The following table summarises the Young's modulus, transverse speed of sound and density of 7 crystals of four elements, each calculated with LDA as implemented in GPAW 26.7.0.

| crystal | structure | Young's modulus (GPa) | transverse speed of sound (km/s) | density (g/cm³) |
|---|---|---|---|---|
| LaLuV2O8 | I-4m2 | 123.58 | 2.84 | 5.654 |
| MgZnGe2O6 | R3 | 231.03 | 3.92 | 5.747 |
| ZrTaCN | P4/mmm | 505.64 | 4.28 | 11.154 |
| ScZrCo4Si4 | Cmmm | 273.50 | 4.17 | 6.216 |
| Al2BAs2P | I-4m2 | 140.49 | 3.89 | 3.685 |
| Al2GaAs2P | I-4m2 | 112.22 | 3.36 | 3.907 |
| SrAlGeH | P3m1 | 105.90 | 3.22 | 4.291 |

At the two ends of the range in density are ZrTaCN, with 11.154 g/cm³, and Al2BAs2P, with 3.685 g/cm³. Looking down the table, one sees that the density mostly follows the Young's modulus: crystals with a higher Young's modulus usually have a higher density. Al2BAs2P is an exception to this trend: its Young's modulus is higher than that of SrAlGeH (140.49 GPa against 105.90 GPa), yet its density is lower (3.685 g/cm³ against 4.291 g/cm³). The mean density is 3.961 g/cm³ for the 3 crystals that contain aluminium and 7.193 g/cm³ for all other entries.

Whether all of these crystals can be made is not something these calculations show, and some exist only on paper.